**Calculated transverse speed of sound, maximum zone-centre phonon frequency without LO shift and mean nearest-neighbour distance for crystals of space group Cm**

The table below lists the transverse speed of sound, maximum zone-centre phonon frequency without LO shift and mean nearest-neighbour distance of 12 crystals of space group Cm, all of which I calculated with PET-OMAD-S in UPET 0.3.1.

```
crystal      transverse speed of sound (km/s)  max. phonon at Γ, no LO shift (cm⁻¹)  mean nearest-neighbour distance (Å)
In2IBr                                    1.3                                112.47                                 3.09
GaIn4BSb6                                 1.9                                476.68                                 2.62
Mg6Se5S                                   2.0                                335.60                                 2.53
Zn2Cd3HgSe6                               1.7                                207.60                                 2.52
GaIn4BAs6                                 2.3                                524.52                                 2.43
GaIn4BP6                                  2.8                                600.26                                 2.33
Ge2Pb2C                                   1.1                                598.55                                 2.32
YScIn2N4                                  3.8                                570.73                                 2.28
TaNbN                                     3.1                                594.81                                 2.14
AlGaInN3                                  3.8                                729.68                                 1.94
YScAl4N6                                  4.5                                751.69                                 1.93
CaMgMo2N6                                 3.3                               1493.69                                 1.81
```

A larger mean nearest-neighbour distance mostly goes with a lower transverse speed of sound in this table. The transverse speed of sound of Mg6Se5S is higher than that of Ge2Pb2C (2.0 km/s against 1.1 km/s), even though Mg6Se5S has the larger mean nearest-neighbour distance (2.53 Å against 2.32 Å).